This table holds calculated values of the volume per atom, minimum optical phonon frequency, maximum zone-centre phonon frequency without LO shift and formation energy for 17 crystals with the half-Heusler structure. The calculations were done in SevenNet at the SevenNet-0 level.

<table>
<tr><th>crystal</th><th>volume per atom (Å³)</th><th>min. optical phonon at Γ (cm⁻¹)</th><th>max. phonon at Γ, no LO shift (cm⁻¹)</th><th>formation energy (eV/atom)</th></tr>
<tr><td>CeSeO</td><td>20.600</td><td>-138.5</td><td>211.37</td><td>-1.911</td></tr>
<tr><td>CeTeO</td><td>25.134</td><td>-200.6</td><td>194.19</td><td>-1.314</td></tr>
<tr><td>YPtSb</td><td>24.247</td><td>112.9</td><td>153.97</td><td>-1.222</td></tr>
<tr><td>ScPtSb</td><td>21.666</td><td>138.0</td><td>163.94</td><td>-1.186</td></tr>
<tr><td>YNiBi</td><td>22.867</td><td>125.4</td><td>151.28</td><td>-0.697</td></tr>
<tr><td>NaInO</td><td>19.076</td><td>-207.1</td><td>167.12</td><td>-0.632</td></tr>
<tr><td>NaCuO</td><td>12.637</td><td>-72.5</td><td>296.15</td><td>-0.499</td></tr>
<tr><td>CoPtSi</td><td>14.113</td><td>179.8</td><td>360.71</td><td>-0.494</td></tr>
<tr><td>ErHgSn</td><td>27.162</td><td>102.0</td><td>118.51</td><td>-0.431</td></tr>
<tr><td>MnPtSb</td><td>20.190</td><td>147.5</td><td>168.17</td><td>-0.384</td></tr>
<tr><td>TiAlCu</td><td>16.344</td><td>264.2</td><td>273.90</td><td>-0.193</td></tr>
<tr><td>AlCuRh</td><td>15.376</td><td>188.5</td><td>295.93</td><td>-0.149</td></tr>
<tr><td>NiMoSi</td><td>14.414</td><td>188.4</td><td>285.11</td><td>-0.134</td></tr>
<tr><td>HfCuSb</td><td>22.946</td><td>82.6</td><td>167.77</td><td>0.129</td></tr>
<tr><td>HfAgSn</td><td>25.310</td><td>99.5</td><td>137.88</td><td>0.204</td></tr>
<tr><td>KInCu</td><td>29.679</td><td>56.6</td><td>137.05</td><td>0.272</td></tr>
<tr><td>AgAuO</td><td>15.963</td><td>-200.9</td><td>108.77</td><td>0.326</td></tr>
</table>

KInCu has the largest volume per atom of the table, 29.679 Å³. At the other end is NaCuO, with 12.637 Å³. Crystals with a higher maximum zone-centre phonon frequency without LO shift mostly have a smaller volume per atom, although this is a tendency rather than a strict rule. An exception appears with CeTeO and AgAuO. The volume per atom of CeTeO is larger (25.134 Å³, against 15.963 Å³ for AgAuO), even though CeTeO has the higher maximum zone-centre phonon frequency without LO shift (194.19 cm⁻¹, against 108.77 cm⁻¹). The negative values in the phonon table should not be read literally. They represent imaginary frequencies, which signal that this form of the structure is not stable.